The following table gives calculated work function and density of states near the Fermi level for 7 films with (110) faces. The calculations used BLYP and were carried out with VASP. Structural relaxation was carried out separately, with PBE, before the properties were computed.

| crystal | crystal structure | film | work function (eV) | DOS within 0.2 eV of the Fermi level (states/eV per atom) |
|---|---|---|---|---|
| Li2Ag3Pb5(110) | – | 13 Å, Li at the surface | 3.277 | 0.348 |
| AgPb(110) | – | 13 Å, Ag at the surface | 3.667 | 0.424 |
| Sn(110) | fcc | 6.8 Å | 3.720 | 0.438 |
| Ag3Au2Pb5(110) | – | 13 Å, Au at the surface | 3.796 | 0.460 |
| Ag3Hg2Pb5(110) | – | 13 Å, Hg at the surface | 3.842 | 0.506 |
| MnPtSb(110) | half-Heusler | 4.4 Å | 4.112 | 0.695 |
| Ti2SiGe(110) | P2/m | 9.1 Å | 4.158 | 0.775 |

Without exception, ranking the crystals by the work function reproduces their ranking by the density of states near the Fermi level. Ti2SiGe(110) shows the largest work function in the set, 4.158 eV, while Li2Ag3Pb5(110) shows the smallest, 3.277 eV.